### Computed density and volume per atom of crystals of space group P-6m2

Calculations with vdW-DF in SIESTA 5.4.2 supplied the density and volume per atom shown here for 10 crystals of space group P-6m2. The mean atomic mass needs no calculation beyond the formula itself.

| crystal | density (g/cm³) | mean atomic mass (u) | volume per atom (Å³) |
|---|---|---|---|
| LaCuAg | 7.037 | 103.44 | 24.4 |
| NbVN2 | 7.000 | 42.97 | 10.2 |
| LaZnAg | 6.835 | 104.05 | 25.3 |
| LaAgAu | 9.430 | 147.92 | 26.0 |
| AlN | 2.604 | 20.49 | 13.1 |
| B2PN | 2.005 | 16.65 | 13.8 |
| LiLaAg | 5.388 | 84.57 | 26.1 |
| NbWS4 | 5.478 | 67.50 | 20.5 |
| BN | 2.168 | 12.41 | 9.5 |
| LaNiAg | 7.177 | 101.82 | 23.6 |

Across the table, volume per atom mostly increases along with mean atomic mass, so a higher mean atomic mass tends to mean a larger volume per atom. Consider LaCuAg and LiLaAg. Although the mean atomic mass of LaCuAg is higher (103.44 u against 84.57 u), its volume per atom is smaller: 24.4 Å³ against 26.1 Å³.

Crystals that contain nitrogen, 4 in all, reach a mean volume per atom of 11.7 Å³. The remaining ones come to 24.3 Å³. Among all entries, LiLaAg shows the largest volume per atom (26.1 Å³) and BN the smallest (9.5 Å³).